This table gives the mean nearest-neighbour distance and formation energy of 12 crystals that contain indium. The values are results of calculations with MACE-MPA-0 in MACE. The mean atomic mass depends only on the formula. It is therefore not an outcome of the calculations.

| crystal | structure | mean nearest-neighbour distance (Å) | formation energy (eV/atom) | mean atomic mass (u) |
|---|---|---|---|---|
| InAgGe2O6 | R-3 | 2.021 | -1.444 | 46.39 |
| AlIn3O6 | R32 | 2.030 | -2.037 | 46.74 |
| ScGaIn2N4 | P3m1 | 2.071 | -0.483 | 50.04 |
| ZnIn2O4 | spinel | 2.098 | -1.667 | 51.29 |
| AlInBAs3 | P3m1 | 2.337 | 0.046 | 62.90 |
| Ga2InAs3 | C222_1 | 2.531 | -0.300 | 79.84 |
| In3BAs4 | Amm2 | 2.404 | 0.030 | 81.87 |
| Zr2InNi2 | P4/mbm | 2.668 | -0.506 | 82.93 |
| InBi2BrO4 | P4/mmm | 2.415 | -1.467 | 84.58 |
| In4CdAs4S | R3m | 2.638 | -0.318 | 90.34 |
| In3Sb2As | Cmc2_1 | 2.745 | -0.159 | 110.48 |
| GaIn3Sb4 | Cm | 2.775 | -0.127 | 112.65 |

At the top of the range lies GaIn3Sb4, with a mean nearest-neighbour distance of 2.775 Å. At the bottom lies InAgGe2O6, with 2.021 Å. A trend is visible. Crystals with a larger mean nearest-neighbour distance mostly show a higher mean atomic mass. Ga2InAs3 is an exception. Its mean nearest-neighbour distance is larger than that of In3BAs4 (2.531 Å against 2.404 Å). Yet its mean atomic mass, 79.84 u, is lower than that of In3BAs4, 81.87 u.